Crystals that contain oxygen, calculated formation energy and band gap

Calculations with PBEsol in VASP 6.6.1 gave the formation energy and band gap shown here. The set covers 7 crystals that contain oxygen. The column of mean atomic mass needs no calculation. The formula fixes it.

```
crystal	structure	formation energy (eV/atom)	band gap (eV)	mean atomic mass (u)
Mg2ZrO4	Imma	-3.0598	3.865	29.1
Sc2SnO5	Pnma	-2.7382	2.946	36.1
Fe3TeO6	R-3	-1.0281	0.000	39.1
Na2HgSiO4	C222_1	-1.8578	1.628	42.3
In4SiO8	C2/m	-1.7636	1.163	47.3
Ba2Zr2Co3O8	I4/mmm	-1.9247	0.000	50.8
Ce3HfO8	P4/mmm	-3.5295	1.903	60.6
```

The formation energy spans from -3.5295 eV/atom for Ce3HfO8 to -1.0281 eV/atom for Fe3TeO6. A larger band gap usually goes with a lower formation energy in this table. Not all pairs follow the trend. In4SiO8 has a larger band gap than Ba2Zr2Co3O8 (1.163 eV vs. 0.000 eV). Its formation energy is higher, though: -1.7636 eV/atom vs. -1.9247 eV/atom.